The table below lists the electron affinity and ionisation energy of 11 films with (100) faces, calculated with PBE in GPAW.

| crystal | crystal structure | film | electron affinity (eV) | ionisation energy (eV) |
|---|---|---|---|---|
| ZrHfTi2O8(100) | I-4m2 | 10.2 Å | 4.0 | 7.0 |
| Sr3Ca3Ti6S4O14(100) | – | 8 Å, S at the surface | 5.6 | 7.0 |
| ZrHfO4(100) | Cmmm | 10.4 Å | 4.4 | 6.9 |
| AlGaS3(100) | C2/m | 22.7 Å | 4.6 | 6.0 |
| In2SeS(100) | Pmn2_1 | 8.2 Å | 4.4 | 5.7 |
| Si3Ge(100) | P2/m | 12.8 Å, H-capped | 3.8 | 4.7 |
| GeSn(100) | Pmm2 | 6.6 Å, H-capped | 3.8 | 4.6 |
| TiPtSiGe(100) | Pmn2_1 | 3.7 Å | 4.1 | 4.1 |
| LiBeAs(100) | P4/nmm | 7.5 Å | 2.8 | 4.1 |
| NaZnSb(100) | P4/nmm | 8.9 Å | 3.3 | 3.5 |
| SrCa2MgPb2(100) | Pmn2_1 | 5.1 Å | 2.5 | 2.5 |

There is a broad tendency for a larger electron affinity to go with a higher ionisation energy. Compare AlGaS3(100) with ZrHfTi2O8(100): the former has the larger electron affinity, at 4.6 eV against 4.0 eV, but its ionisation energy of 6.0 eV is lower than the 7.0 eV of ZrHfTi2O8(100). The mean electron affinity is 4.9 eV among the 3 crystals that contain sulfur and 3.6 eV among the rest.